**Minimum direct gap and effective electron mass across a set of crystals that contain silicon**

Calculated with r2SCAN in VASP, the minimum direct gap and effective electron mass of 10 crystals that contain silicon are collected in the table below. Before these calculations, all structures were relaxed with PBEsol. Mean atomic masses in the table follow directly from the formulas and are not results of the calculations.

```
crystal        structure  minimum direct gap (eV)  electron mass (mₑ)  mean atomic mass (u)
LuY3Si6N8O6           Cm                    3.909                0.64                    34
Hf3SiO8             C2/m                    3.374                0.72                    58
WSi2O6              C222                    1.297                1.40                    37
YAlSi2O7              C2                    5.652                0.50                    26
Li4Ti2SiPbO10      P-4m2                    2.490                1.94                    29
SiO2              rutile                    6.307                0.44                    20
MgSiO3              C2/m                    5.485                0.40                    20
Li2CdSiO4           C2/m                    3.293                0.46                    27
Si3Ge7               R3m                    0.874                0.23                    59
ZrSiO4                P2                    5.186                2.04                    31
```

Among these crystals, ZrSiO4 has the largest effective electron mass, at 2.04 mₑ, while Si3Ge7 has the smallest, at 0.23 mₑ. In this table, the mean atomic mass and the effective electron mass show no clear relation.